**Calculated minimum direct gaps of crystals that contain lithium**

For this report, the minimum direct gaps of 10 crystals that contain lithium were calculated with LDA (VWN) using FLEUR MaX-R8.1, and the results are collected in the following table. All calculations were done on structures that had previously been relaxed with PBE+D3(BJ). It should be said that the mean atomic mass does not come from the calculations but simply from the formula of each crystal.

```
crystal,structure,mean atomic mass (u),minimum direct gap (eV)
LiBiCl4,C2/m,60,2.8
LiBiBr4,C2/m,89,2.4
LiAlBr4,Cmmm,59,2.2
LiScBr4,Cmmm,62,1.9
LiBiO2,P4mm,62,1.7
LiAlCl4,P-4m2,29,1.7
LiInPCl,R3m,47,1.3
LiInBr4,Cmmm,74,1.3
LiGaBr4,Cmmm,66,0.9
LiAlBr4,P-4m2,59,0.6
```

The two ends of the range of minimum direct gap are LiBiCl4, with the largest minimum direct gap of 2.8 eV, and LiAlBr4 (P-4m2), with the smallest minimum direct gap of 0.6 eV. For these crystals, the mean atomic mass and the minimum direct gap vary without any clear connection to each other. For the series LiAlBr4 (Cmmm) 2.2 eV, LiGaBr4 0.9 eV, LiInBr4 1.3 eV, in which a single element moves down its group, the minimum direct gap changes irregularly rather than rising or falling throughout. Taking only the 3 crystals that contain bismuth, the mean minimum direct gap is 2.3 eV, while for the remaining crystals it is 1.4 eV.